**Properties of films with (100) faces that contain carbon: surface energy and mean nearest-neighbour distance**

The following entries cover 13 films with (100) faces that contain carbon. Their surface energy and mean nearest-neighbour distance are calculated values, obtained with PET-OMAD-S in UPET.

| crystal | crystal structure | film | surface energy (J/m²) | mean nearest-neighbour distance (Å) |
|---|---|---|---|---|
| CsCSN(100) | Pnma | 12.3 Å | 0.100 | 1.775 |
| Si2Ge4Sn3C(100) | Imm2 | 6.0 Å | 0.884 | 2.288 |
| Nb2TeC(100) | Imm2 | 9.6 Å | 1.014 | 2.313 |
| Si2GeC(100) | Pmn2_1 | 8.6 Å | 1.239 | 1.994 |
| Ta2NbC3(100) | C2/m | 6.7 Å | 1.609 | 2.157 |
| Nb4CN2(100) | I4/mmm | 8.9 Å | 1.623 | 2.116 |
| TiMoC(100) | I-4m2 | 6.4 Å | 2.236 | 2.034 |
| VMoC(100) | I-4m2 | 4.2 Å | 2.363 | 2.048 |
| Ta4WC5(100) | I4/m | 3.5 Å | 2.507 | 2.083 |
| Ta2Nb3WC6(100) | C2/m | 9.4 Å | 3.124 | 2.143 |
| TaNbC2(100) | C2/m | 15.9 Å | 3.329 | 2.171 |
| HfNb2C3(100) | C2/m | 9.6 Å | 3.395 | 2.164 |
| WMoC2(100) | Imm2 | 7.3 Å | 3.811 | 2.098 |

The mean nearest-neighbour distance is largest for Nb2TeC(100) and smallest for CsCSN(100), the two values being 2.313 Å and 1.775 Å. Across the table, the mean nearest-neighbour distance does not follow the surface energy in any evident way.